### Computed maximum atomic spin moment and maximum gap near the Fermi level of point defects in crystals that contain aluminium

Below you will find maximum atomic spin moment and maximum gap near the Fermi level of 12 point defects in crystals that contain aluminium. The numbers come from PBE calculations run in SIESTA. Structural relaxation was done separately and earlier, with r2SCAN.

```
crystal,crystal structure,defect,max. spin moment of an atom (μB),max. gap near the Fermi level (eV)
ScAlN2,Cm,"Mg-doped, cell of 24 atoms",0.36,3.0
CrAl3Cd2S8,R-3m,"S vacancy (next to 3 Al and 1 Cd), cell of 27 atoms",2.90,0.6
Al4Bi2O9,Pbam,"Bi vacancy, cell of 29 atoms",0.55,3.1
LuAl3O6,R3,"Lu vacancy, cell of 39 atoms",0.55,4.7
AlN,wurtzite,"N vacancy, cell of 35 atoms",0.26,2.7
AlGaTeS2,Imm2,"I-doped, cell of 30 atoms",0.18,1.5
ZnAl3GaCdO8,R3m,"F interstitial, cell of 29 atoms",0.55,1.8
Sc2AlGaO6,Cm,12.5% Mg,0.66,2.8
Al2O3,R3m,"Cd-doped, cell of 35 atoms",0.22,3.6
Al4InN5,R-3m,"N interstitial, cell of 41 atoms",0.26,2.3
KAlSiO4,P6_3,4.17% N,0.78,3.6
ZnAlInSe4,I-4,"N-doped, cell of 35 atoms",0.69,1.4
```

For maximum gap near the Fermi level, the range runs from 0.6 eV for the S vacancy in CrAl3Cd2S8 up to 4.7 eV for the Lu vacancy in LuAl3O6. There is no obvious pattern connecting maximum gap near the Fermi level with maximum atomic spin moment in the table. The 6 crystals that contain oxygen have a mean maximum gap near the Fermi level of 3.3 eV, against 1.9 eV for the rest.